Electron affinity, ionisation energy and minimum direct gap for a set of sheets that contain hafnium

In this example we computed the electron affinity, ionisation energy and minimum direct gap of 7 sheets that contain hafnium. Every calculation used HSE06 and was run in VASP. All structures had been relaxed with PBE before we ran the calculations described here.

| crystal | electron affinity (eV) | ionisation energy (eV) | minimum direct gap (eV) |
|---|---|---|---|
| ZrHfTiSe6 | 4.98 | 5.9 | 1.4 |
| Hf2SeS3 | 4.88 | 6.6 | 1.8 |
| Zr3HfS8 | 5.03 | 7.0 | 2.0 |
| Hf3SeS5 | 4.85 | 6.7 | 2.0 |
| ZrHf3S8 | 4.94 | 7.0 | 2.1 |
| HfSe2 | 4.78 | 6.1 | 2.3 |
| HfBrN | 3.70 | 6.9 | 3.2 |

Of all the crystals, Zr3HfS8 had the largest electron affinity (5.03 eV), while HfBrN had the smallest (3.70 eV). Next we compared the minimum direct gap with the electron affinity. Crystals with a larger minimum direct gap mostly had a smaller electron affinity, though not in every case. Not all crystals followed this. Compared with Hf2SeS3, Zr3HfS8 had a larger minimum direct gap, 2.0 eV against 1.8 eV, and still a larger electron affinity, 5.03 eV against 4.88 eV. We split the table into two groups. The 4 crystals that contain sulfur had a mean electron affinity of 4.92 eV, and the rest had a mean of 4.49 eV.